For 11 films that contain oxygen, the table gives the minimum direct gap and ionisation energy. These are calculated values, obtained with LDA in Quantum ESPRESSO. We took the structures as relaxed with r2SCAN and did not relax them again.

```
crystal        crystal structure    film  minimum direct gap (eV)  ionisation energy (eV)
Cs2O(11-20)                 R-3m  12.4 Å                      0.8                   2.477
SnO2(001)                  Fd-3m   8.9 Å                      1.1                   6.665
V2O5(100)                   Pmmn   8.8 Å                      1.5                   7.510
SnSiO4(010)                 Cmmm  12.9 Å                      1.6                   7.585
TaNO(001)                 P2_1/c  10.3 Å                      1.8                   7.253
TaAlO4(001)                 P2/c   4.9 Å                      2.6                   7.056
MgO(10-10)              wurtzite   8.6 Å                      3.0                   5.772
Y2O3(0001)                 P-3m1  17.4 Å                      4.1                   6.646
CaSO4(001)                  Cmcm   3.5 Å                      5.4                   7.105
CsClO3(11-20)                R3m   6.3 Å                      5.4                   6.567
SiO2(110)                 C222_1   4.4 Å                      5.5                   8.643
```

The minimum direct gap spans from 0.8 eV for Cs2O(11-20) to 5.5 eV for SiO2(110). Knowing the ionisation energy of a crystal here tells you little about its minimum direct gap. With almost equal ionisation energy (7.056 eV for TaAlO4(001), 7.105 eV for CaSO4(001)), these two still differ clearly in minimum direct gap: 2.6 eV against 5.4 eV.